# Computed formation energy and minimum direct gap in crystals that contain carbon

For 6 crystals that contain carbon, the formation energy and minimum direct gap were calculated with PBEsol, using VASP. The values are collected below.

| crystal | structure | formation energy (eV/atom) | minimum direct gap (eV) |
|---|---|---|---|
| SiC3 | R3m | 0.425 | 2.9 |
| Hf2CO6 | C2 | -2.611 | 4.1 |
| Ag2SeC2SN2 | Pm | 0.314 | 2.3 |
| SnC7 | P-43m | 1.300 | 1.4 |
| MgAl2C2 | P-3m1 | -0.094 | 2.9 |
| Ti2CO6 | C2 | -2.392 | 3.3 |

The formation energy is highest for SnC7 (1.300 eV/atom) and lowest for Hf2CO6 (-2.611 eV/atom). As a tendency, the crystals with the larger minimum direct gaps are those with the lower formation energies, with some exceptions. This does not hold for SiC3 against Ag2SeC2SN2. With 2.9 eV its minimum direct gap is larger than the 2.3 eV of Ag2SeC2SN2, but its formation energy is higher: 0.425 eV/atom compared with 0.314 eV/atom.